**Change in volume per atom, distance to the site's neighbours and maximum gap near the Fermi level for a set of point defects in crystals that contain gallium**

Calculations with r2SCAN+D3(BJ) in VASP 6.6.1 gave the change in volume per atom, distance to the site's neighbours and maximum gap near the Fermi level of 11 point defects in crystals that contain gallium, which are collected in this table.

```
crystal      crystal structure                      defect  change in volume (%)  mean distance to neighbours (Å)  max. gap near the Fermi level (eV)
Ga2In2TeSe3               P3m1                    8.33% Cl                -0.007                            2.703                                0.73
GaTe                  P6_3/mmc   P-doped, cell of 32 atoms                -3.115                            2.351                                0.23
GaInS2                  P6_3mc                    12.5% Pb                 2.913                            2.742                                0.49
Ga8Te3Se5                 P3m1                    6.67% Sb                 0.501                            2.594                                0.50
GaIn3Se2S2                  Pm                      25% Br                 0.832                            2.856                                0.92
GaS                   P6_3/mmc   I-doped, cell of 32 atoms                 2.656                            2.810                                1.20
Ga4In2Se3S3                 Cm                    8.33% Si                -0.211                            2.332                                1.17
Ga3InSe4                  P3m1  Te-doped, cell of 32 atoms                 1.575                            2.631                                1.08
GaBP2                      R3m  Si-doped, cell of 28 atoms                -1.454                            2.209                                0.67
Ga4TeSe3                P6_3mc                    4.17% Ge                 0.346                            2.550                                0.59
GaSe                     P-6m2                    6.25% Ir                -4.128                            2.372                                0.89
```

Crystals with a larger change in volume per atom mostly had a larger distance to the site's neighbours as well. The tendency did not hold for GaInS2 with 12.5% Pb and GaIn3Se2S2 with 25% Br. GaInS2 with 12.5% Pb had a change in volume per atom of 2.913 % and a distance to the site's neighbours of 2.742 Å, while GaIn3Se2S2 with 25% Br had 0.832 % and 2.856 Å, so the larger change in volume per atom came with the smaller distance to the site's neighbours. The distance to the site's neighbours ranged from 2.209 Å for Si-doped GaBP2 to 2.856 Å for GaIn3Se2S2 with 25% Br.